# Computed effective electron mass and band gap for a set of crystals that contain sodium

For 12 crystals that contain sodium, the effective electron mass and band gap were computed with PBE. The program used was GPAW. The table summarises the results. All structures had been relaxed beforehand, using PBEsol. Unlike the other columns, the mean atomic mass does not come from the calculations but from the formula of each crystal.

| crystal | structure | electron mass (mₑ) | mean atomic mass (u) | band gap (eV) |
|---|---|---|---|---|
| CsNaPb2I6 | P4/mmm | 0.17 | 133.2 | 1.2 |
| NaNbSe2 | P6_3/mmc | 0.51 | 68.5 | 0.5 |
| Na2SnSe3 | P-1 | 0.23 | 66.9 | 1.1 |
| Na5InSe4 | P2_1/m | 0.21 | 54.6 | 1.5 |
| NaAgCl2 | P4/mmm | 0.31 | 50.4 | 1.3 |
| NaAgCl2 | P-3m1 | 0.40 | 50.4 | 1.6 |
| Na6InAuS4 | R-3 | 0.87 | 48.2 | 1.0 |
| Na2TaNbO6 | R3 | 0.63 | 41.6 | 2.7 |
| NaLuC4 | Cm | 0.86 | 41.0 | 2.2 |
| Na2MoSnO6 | R-3 | 0.86 | 35.7 | 2.3 |
| Na2CO3 | C2/m | 0.62 | 17.7 | 4.1 |
| NaLi3H8N4 | C2 | 0.53 | 6.7 | 2.7 |

Among these crystals, the band gap is largest for Na2CO3 and smallest for NaNbSe2, with values of 4.1 eV and 0.5 eV respectively. There is a general tendency for the band gap to be smaller where the mean atomic mass is higher.

Not every crystal fits this picture. For Na5InSe4 the mean atomic mass is 54.6 u, which is higher than the 48.2 u of Na6InAuS4, but for Na6InAuS4 the band gap is 1.0 eV, and that of Na5InSe4, 1.5 eV, is larger. Of the crystals in the table, 3 contain oxygen. Their mean band gap is 3.0 eV, whereas the remaining crystals have a mean of 1.5 eV. As a rule, the band gaps obtained with PBE fall below the measured ones. A word of caution is in order. Calculations like these do not reveal whether all of these crystals can be made, and some are known only on paper.